For this table we took 15 crystals that contain lutetium and ran SevenNet-l3i5 calculations in SevenNet to get their elastic constant C13, elastic constant C11 and elastic constant C33. We did not compute the mean atomic mass. We just read it off the chemical formula.

```
crystal              mean atomic mass (u)  C13 (GPa)  C11 (GPa)  C33 (GPa)
LuGa2InO6 (P-3m1)                      53      127.8      250.1        245
Lu2ScAlO6 (R-3)                        52       49.0      326.4        207
Lu3GaO6 (R3)                           69      100.5      279.1        199
LuFe6Si3Ge3 (P-6m2)                    62       76.2      258.1        372
Lu2ScAlO6 (R3)                         52      105.6      299.1        236
Ce2LuScO6 (P3m1)                       60       60.0      172.6         93
Lu4Zn2CuIr (R-3m)                     136       66.6      117.4        124
Lu2O3 (P-4m2)                          80       60.2      211.4        230
LuAl2GaO6 (R3)                         39       99.7      339.4        285
Lu2CdSiO6 (R-3)                        59       54.9      268.3        201
LuYO3 (P3m1)                           62       96.3      251.3        169
LuScBi2O6 (P3m1)                       73      114.9      168.1        153
LuPd4P2 (P4_2/mnm)                     95      110.0      164.7        141
LaLuYScO6 (R3)                         54       56.5      230.2        172
LuNbSi2O8 (I-4m2)                      38      144.5      377.6        457
```

The highest elastic constant C11 in the table belonged to LuNbSi2O8 (377.6 GPa), and the lowest elastic constant C11 belonged to Lu4Zn2CuIr (117.4 GPa). Crystals whose elastic constant C11 was higher usually had a mean atomic mass that was lower, with some exceptions. One exception was Lu3GaO6 against LaLuYScO6. Lu3GaO6 had the higher elastic constant C11 (279.1 GPa against 230.2 GPa), yet its mean atomic mass was higher, 69 u against 54 u.